## Density of states near the Fermi level and mean nearest-neighbour distance of single layers

The density of states near the Fermi level and mean nearest-neighbour distance of 11 single layers in this table come from r2SCAN calculations in the unnamed code.

| crystal | DOS within 0.2 eV of the Fermi level (states/eV per atom) | mean nearest-neighbour distance (Å) |
|---|---|---|
| Ca2CuBr2O2 | 0.12 | 2.3862 |
| LuTe3 | 0.29 | 2.8523 |
| Ta2W2MoS10 | 0.30 | 2.4181 |
| AlPd5I2 | 0.30 | 2.6938 |
| MoSnS4 | 0.38 | 2.4452 |
| NbWTe3S | 0.40 | 2.5727 |
| VMoS4 | 0.47 | 2.3618 |
| TaSbBr | 0.57 | 2.7440 |
| ZrMoP2Cl2 | 0.64 | 2.4618 |
| WPI | 0.64 | 2.5650 |
| PtMoS4 | 0.75 | 2.3996 |

No clear trend links the mean nearest-neighbour distance to the density of states near the Fermi level in these crystals. Ca2CuBr2O2 and PtMoS4 have nearly the same mean nearest-neighbour distance, 2.3862 Å and 2.3996 Å, but their density of states near the Fermi level differs clearly: 0.12 states/eV per atom against 0.75 states/eV per atom. The mean nearest-neighbour distance is largest for LuTe3, at 2.8523 Å, and smallest for VMoS4, at 2.3618 Å.